## Calculated Young's modulus, Debye temperature and Poisson's ratio for crystals that contain germanium

This page collects calculated values of Young's modulus, Debye temperature and Poisson's ratio for 13 crystals that contain germanium. All calculations were carried out in MACE 0.3.16 with MACE-MPA-0.

```
crystal      structure  Young's modulus (GPa)  elastic Debye temperature (K)  Poisson's ratio
HfSi2GeO8         P2_1                  43.19                         292.16            0.195
TiTaSi2Ge2        F222                 287.17                         515.90            0.218
SrGe2PbO6        Fm-3m                 252.46                         530.91            0.250
Zr2Ni2SiGe      Pmn2_1                 205.46                         446.06            0.278
SiGePb2O8         Cmm2                 202.56                         470.05            0.283
Si9GeSn2          P31m                  98.50                         392.56            0.285
Ca2GeO4         P2_1/c                  88.79                         426.27            0.290
SiGe7Sn2            Cm                  75.87                         271.23            0.298
BaLiAgGeSe4        I-4                  38.71                         192.27            0.303
PtIrSiGe            Pm                 194.07                         316.49            0.330
ZnGeSnO4          Pmma                 118.95                         393.11            0.349
Al3PdPt3Ge          P1                 135.13                         279.98            0.356
Si2Ge3Sn2C        Pmm2                  46.53                         221.67            0.365
```

Of all entries, TiTaSi2Ge2 shows the highest Young's modulus (287.17 GPa). At the other end stands BaLiAgGeSe4, with 38.71 GPa. Taken as a whole, the entries with a higher Debye temperature also show a higher Young's modulus in most cases. The trend does not hold for Ca2GeO4 and PtIrSiGe. Although the Debye temperature of Ca2GeO4 is higher (426.27 K compared with 316.49 K), its Young's modulus of 88.79 GPa is lower than the 194.07 GPa of PtIrSiGe.